Calculations with r2SCAN in VASP 6.6.1 gave the electron affinity and minimum direct gap shown here. The set covers 11 films with (001) faces.

| crystal | crystal structure | film | electron affinity (eV) | minimum direct gap (eV) |
|---|---|---|---|---|
| YbS(001) | rock salt | 14.1 Å | 2.48 | 2.600 |
| TlI(001) | – | 8 Å, Tl at the surface | 2.54 | 3.493 |
| ThGeO4(001) | I4_1/a | 11.5 Å | 2.55 | 4.498 |
| InI(001) | Cmcm | 11.7 Å | 3.43 | 2.056 |
| PbSe(001) | rock salt | 9.2 Å | 3.56 | 1.077 |
| Pb3TeSe2(001) | Immm | 13.2 Å | 3.58 | 1.251 |
| CaTiO3(001) | Pnma | 8.0 Å | 3.72 | 2.637 |
| Si(001) | diamond | 9.5 Å, H-capped | 3.73 | 1.534 |
| SiO2(001) | rutile | 6.7 Å | 3.94 | 3.232 |
| SiGeO4(001) | C2 | 6.3 Å | 4.78 | 3.583 |
| NaIO4(001) | I4_1/a | 8.5 Å | 5.75 | 2.948 |

No clear trend links the minimum direct gap to the electron affinity here. The 5 crystals that contain oxygen have a mean electron affinity of 4.15 eV. The rest average 3.22 eV.